Results for crystals that contain nitrogen: longitudinal speed of sound and minimum optical phonon frequency

We calculated the longitudinal speed of sound and minimum optical phonon frequency of 11 crystals that contain nitrogen with MACE-MPA-0, using MACE. The results are collected in the table.

| crystal | structure | longitudinal speed of sound (km/s) | min. optical phonon at Γ (cm⁻¹) |
|---|---|---|---|
| In2CN | R-3m | 4.700 | 46 |
| Si2GePbN4O2 | P1 | 5.329 | 100 |
| Hf3Nb2SiN6 | P-3m1 | 5.957 | -133 |
| Hf2SiN4 | Imma | 6.087 | 69 |
| Hf2Nb3C2N3 | Imm2 | 6.223 | 52 |
| Ta2VN3 | P-62m | 6.286 | 70 |
| Zr2Hf4CN5 | Cm | 6.431 | 90 |
| ZrHfTiN3 | P3m1 | 7.045 | 102 |
| HfV4CN4 | R3m | 7.062 | 80 |
| TiVCN | P3m1 | 9.143 | 206 |
| Ti5C2N3 | R-3m | 10.218 | 132 |

There is a tendency for the minimum optical phonon frequency to be higher when the longitudinal speed of sound is higher. The tendency does not hold for Hf2Nb3C2N3 and Si2GePbN4O2. With 6.223 km/s against 5.329 km/s, Hf2Nb3C2N3 has the higher longitudinal speed of sound, but with 52 cm⁻¹ against 100 cm⁻¹, its minimum optical phonon frequency is lower. Of the crystals in the table, Ti5C2N3 has the highest longitudinal speed of sound (10.218 km/s) and In2CN the lowest (4.700 km/s). If we separate the 3 crystals that contain titanium from the rest, their mean longitudinal speed of sound is 8.802 km/s, against 6.009 km/s for the rest. Read the phonon frequencies in the table with care. A negative value denotes an imaginary frequency, and this tells us that the structure is not stable in this form. Keep in mind that such calculations cannot tell us whether every one of these crystals can actually be made. Some are known only on paper.